# Values of formation energy and net spin moment per atom in crystals of space group R-3m that contain oxygen

We computed the formation energy and net spin moment per atom of 9 crystals of space group R-3m that contain oxygen at the PBE+U level in VASP, and the table gathers the values. The mean atomic mass in the table is not a calculated quantity. It follows directly from the chemical formula.

| crystal | mean atomic mass (u) | formation energy (eV/atom) | net moment per atom (μB) |
|---|---|---|---|
| Ni4PbO8 | 44 | −0.95 | 0.154 |
| Rb2FeSe2O6 | 44 | −1.66 | 0.000 |
| BaV3CoO8 | 37 | −2.43 | 0.462 |
| LaV5O12 | 33 | −2.44 | 0.222 |
| CaV3NiO8 | 29 | −2.41 | 0.385 |
| MgMn3CoO8 | 29 | −1.96 | 0.923 |
| Na2V3ZnO8 | 28 | −2.25 | 0.214 |
| Al3FeCo2O8 | 27 | −2.56 | 0.000 |
| KNa6VO6 | 23 | −1.69 | 0.000 |

Averaged over the 3 crystals that contain cobalt, the net spin moment per atom is 0.462 μB. For the remaining crystals it is 0.163 μB. The formation energy and the net spin moment per atom do not appear to be related in any systematic way here.